This table collects calculated values of density and mean nearest-neighbour distance for 10 crystals that contain iron. The calculations used SevenNet-l3i5 as implemented in SevenNet. The column of mean atomic masses is taken from the formulas rather than computed.

| crystal | density (g/cm³) | mean nearest-neighbour distance (Å) | mean atomic mass (u) |
|---|---|---|---|
| Cs2NaFeF6 (Fm-3m) | 4.4 | 2.262 | 45.9 |
| CrFeCo6Si8 (R3) | 6.4 | 2.312 | 42.9 |
| FeAs (Pnma) | 8.1 | 2.323 | 65.4 |
| MnFeAs (P4/nmm) | 7.8 | 2.406 | 61.9 |
| Fe5Co3Ni2 (Cmmm) | 8.5 | 2.481 | 57.3 |
| Fe3Pt (R-3m) | 11.4 | 2.539 | 90.7 |
| Fe3Pd (Fm-3m) | 8.9 | 2.554 | 68.5 |
| AlFe3 (Cu3Au type) | 6.7 | 2.579 | 48.6 |
| FeNiSn2 (P6/mmm) | 8.1 | 2.657 | 88.0 |
| FePt3 (Pmmm) | 17.9 | 2.696 | 160.3 |

On the whole, the crystals with the higher mean atomic mass are also those with the larger mean nearest-neighbour distance. Compare FeAs with AlFe3. The mean atomic mass is 65.4 u for FeAs and 48.6 u for AlFe3. The mean nearest-neighbour distance, however, is 2.323 Å for FeAs and 2.579 Å for AlFe3, so it is smaller for FeAs. Among these crystals, FePt3 reaches the largest mean nearest-neighbour distance. The crystal with the smallest mean nearest-neighbour distance is Cs2NaFeF6.